VASP calculations at the PBE+D3(BJ) level gave the maximum shift of a host atom, density of states near the Fermi level and outward shift of the neighbours of the 12 point defects in crystals that contain selenium listed here.

```
crystal     crystal structure                                                                       defect  max. shift of a host atom (Å)  DOS within 0.4 eV of the Fermi level (states/eV per atom)  mean outward shift of neighbours (Å)
TaWSe2S2                 P3m1                                           W-on-Ta antisite, cell of 24 atoms                            0.0                                                      0.289                                 -0.03
PtSe2               CdI2 type  Se-on-Pt antisite, −2% biaxial strain in the (0001) plane, cell of 27 atoms                            0.1                                                      0.304                                  0.11
TaWMo2Se8                Pmm2                                   Mo vacancy (site 1 of 2), cell of 23 atoms                            0.1                                                      0.307                                  0.02
TaSnSe4                 P-3m1                                          Se-on-Sn antisite, cell of 24 atoms                            0.0                                                      0.316                                 -0.04
Ta2W2SeS7                P3m1                             Se-on-S antisite (site 3 of 7), cell of 36 atoms                            0.0                                                      0.325                                  0.04
Pt3TeSe5                 P3m1                                   Se vacancy (site 5 of 5), cell of 35 atoms                            0.1                                                      0.333                                  0.02
HfTi4Se10               P-3m1                                   Se vacancy (site 2 of 5), cell of 44 atoms                            0.3                                                      0.375                                  0.30
TiPtTe2Se2                 Pm                                                 Ti vacancy, cell of 23 atoms                            0.7                                                      0.389                                 -0.05
TaWSe3S                  P3m1                                           Ta-on-W antisite, cell of 24 atoms                            0.0                                                      0.473                                  0.03
TaPt3Se7S                P3m1                                   Pt vacancy (site 2 of 3), cell of 35 atoms                            0.1                                                      0.490                                  0.00
Ta3MoSe8                   Cm                                   Ta vacancy (site 1 of 3), cell of 23 atoms                            0.1                                                      0.494                                  0.01
TaVSe4                  P-6m2                                                  V vacancy, cell of 23 atoms                            0.1                                                      0.681                                  0.00
```

Knowing the density of states near the Fermi level of a crystal in this table says little about its outward shift of the neighbours.